I calculated the minimum direct gap, surface energy and mean nearest-neighbour distance of 9 films that contain potassium with PBEsol in Quantum ESPRESSO 7.5, and the table below lists the results.

```
crystal,crystal structure,film,minimum direct gap (eV),surface energy (J/m²),mean nearest-neighbour distance (Å)
K5Sr2As3(100),I4/mmm,5.4 Å,0.400,0.3,3.184
KSbO3(11-20),R-3,5.4 Å,2.515,0.7,2.058
KLaTi2O6(100),I-42m,5.5 Å,3.172,0.8,1.968
KLaC2O6(100),Pmn2_1,10.2 Å,3.601,0.7,1.526
K5Br2Cl3(11-20),R-3m,9.0 Å,4.147,0.3,3.060
CsKBr2(11-20),P-3m1,4.7 Å,4.425,0.2,3.161
KF(001),rock salt,21.3 Å,5.323,0.2,2.636
KClO3(010),P2_1/m,5.6 Å,5.641,0.2,1.731
K2SiF6(110),Fm-3m,11.5 Å,6.958,0.2,1.939
```

The largest minimum direct gap here belongs to K2SiF6(110), at 6.958 eV. At the other end is K5Sr2As3(100), with 0.400 eV. As a rule, a higher surface energy goes with a smaller minimum direct gap in this table. KLaTi2O6(100) does not fit this: its surface energy is higher than that of K5Sr2As3(100) (0.8 J/m² against 0.3 J/m²), yet its minimum direct gap is larger (3.172 eV against 0.400 eV).